## Computed band gap and density across crystals of three elements

The table lists band gap and density for 9 crystals of three elements. All values were obtained from PBEsol+D3(BJ) calculations in SIESTA 5.4.2.

| crystal | band gap (eV) | density (g/cm³) |
|---|---|---|
| In6Sb5As (P3m1) | 0.0 | 5.762 |
| ZnSnN2 (R3m) | 0.0 | 6.541 |
| In3Sb2As (I-4m2) | 0.0 | 5.754 |
| MgSnN2 (P3m1) | 0.0 | 5.040 |
| ZnSiN2 (R3m) | 0.9 | 4.902 |
| AlInP2 (P-4m2) | 1.5 | 3.754 |
| HgAl2Se4 (I-4) | 1.7 | 5.607 |
| LiNO3 (R-3c) | 2.9 | 2.483 |
| CaSi6N8 (Imm2) | 2.9 | 3.092 |

The data show a tendency for band gap to be smaller where density is higher. For HgAl2Se4 and ZnSiN2, the trend is reversed: 5.607 g/cm³ against 4.902 g/cm³ in density, but 1.7 eV against 0.9 eV in band gap, so the band gap of HgAl2Se4 is larger. Densities range from 2.483 g/cm³ for LiNO3 to 6.541 g/cm³ for ZnSnN2.